The table lists the Debye temperature and shear modulus of 15 crystals of space group P3m1 that contain sulfur, calculated with MACE-MPA-0+D3(BJ) in MACE.

```
crystal       elastic Debye temperature (K)  shear modulus (GPa)
Al2CS                                 605.8                 54.7
LaYS3                                 231.5                 17.6
Cd4Hg2SeS5                            163.6                 12.0
Be3Cd3Se5S                            175.3                 10.5
MgHgS2                                186.8                 12.8
Zn2Cd2TeSe2S                          199.1                 16.6
Zn3Hg3Te5S                            149.1                 12.8
ZnCd2Te2S                             149.1                 10.1
CdHgSeS                               146.0                 11.0
Cd3Hg3Se5S                            139.3                 10.6
Zn2Cd4SeS5                            204.8                 14.6
Zn5CdSe2S4                            279.9                 25.3
NaLiS2                                313.6                 13.1
Mg2ZnTe2S                             187.1                 11.3
Mg3Cd3Se5S                            198.8                 13.6
```

On the whole, the shear modulus is higher where the Debye temperature is higher. The tendency does not hold for NaLiS2 and Zn2Cd2TeSe2S: NaLiS2 has the higher Debye temperature, 313.6 K against 199.1 K, but a lower shear modulus, 13.1 GPa against 16.6 GPa. At the top of the range of shear modulus is Al2CS with 54.7 GPa. At the bottom is ZnCd2Te2S with 10.1 GPa.